**Results for crystals of space group I4/mmm: effective electron mass, density and volume per atom**

This table covers 9 crystals of space group I4/mmm. For each it gives effective electron mass, density and volume per atom, as calculated with WC using SIESTA.

```
crystal      electron mass (mₑ)  density (g/cm³)  volume per atom (Å³)
SiPb2O4                     0.3              9.4                  12.8
Y2GaN3                      0.2              6.1                  13.2
Ba2ScGaO4F2                 0.5              6.0                  13.6
Ag5Cl4F                     0.3              5.8                  20.2
Sr2SnO4                     0.4              5.6                  15.0
Sc2GaN3                     0.2              5.2                  10.8
RbAgO                       0.5              4.8                  23.9
SrS2                        0.8              3.3                  25.3
Rb2CaH4                     0.7              2.5                  20.6
```

Crystals with a larger effective electron mass mostly have a larger volume per atom too. Compare Ba2ScGaO4F2 and Ag5Cl4F. The effective electron mass is larger for Ba2ScGaO4F2 (0.5 mₑ) than for Ag5Cl4F (0.3 mₑ). The volume per atom is smaller for Ba2ScGaO4F2 (13.6 Å³) than for Ag5Cl4F (20.2 Å³). Of these crystals, 3 contain gallium. Their mean effective electron mass is 0.3 mₑ, against 0.5 mₑ for the others.